The table lists the shear modulus and degree of spin polarisation near the Fermi level of 10 crystals with the Heusler structure, calculated with PBE in the unnamed code.

```
crystal  shear modulus (GPa)  degree of spin polarisation (%)
MnCo2Si               109.49                             99.9
TiAl2Pt                53.90                             65.0
MnRh2Sn                37.40                             13.6
Hf2TiMo                36.68                             22.6
Al2CoNi                77.35                             20.3
VCo2Si                 92.49                             62.6
CrCo2Si                95.93                             99.8
TiCo2Mo                69.18                             43.1
TiMnCo2                80.20                             61.2
Zn2RhRu                61.25                             47.3
```

The table shows a broad positive relation between shear modulus and degree of spin polarisation near the Fermi level: a higher shear modulus usually accompanies a higher degree of spin polarisation near the Fermi level. A deviation: Al2CoNi has shear modulus 77.35 GPa and degree of spin polarisation near the Fermi level 20.3 %, while TiAl2Pt has shear modulus 53.90 GPa and degree of spin polarisation near the Fermi level 65.0 %. Although the shear modulus of Al2CoNi is higher, its degree of spin polarisation near the Fermi level is lower. Crystals that contain cobalt (6 in the table) average 87.44 GPa in shear modulus, against 47.31 GPa for the others.